# Sheets that contain vanadium and their calculated mean nearest-neighbour distance and net spin moment per atom

Here we collect 10 sheets that contain vanadium together with their mean nearest-neighbour distance and net spin moment per atom. Every value was calculated with PBE, using VASP.

```
crystal     mean nearest-neighbour distance (Å)  net moment per atom (μB)
VRhGeSnTe6                                 2.67                      0.20
HfVTe2Se2                                  2.64                      0.23
VBiBr6                                     2.60                      0.25
VAsI                                       2.59                      0.33
V2TeSe3                                    2.54                      0.33
VSnSe3S                                    2.48                      0.13
VTeS                                       2.48                      0.38
HfVS4                                      2.43                      0.17
ZrTiV2S8                                   2.40                      0.17
VMn2PS6                                    2.21                      1.00
```

Of all the crystals in the table, VRhGeSnTe6 has the largest mean nearest-neighbour distance, 2.67 Å, and VMn2PS6 the smallest, 2.21 Å. The net spin moment per atom and the mean nearest-neighbour distance do not appear to be related in any clear way here.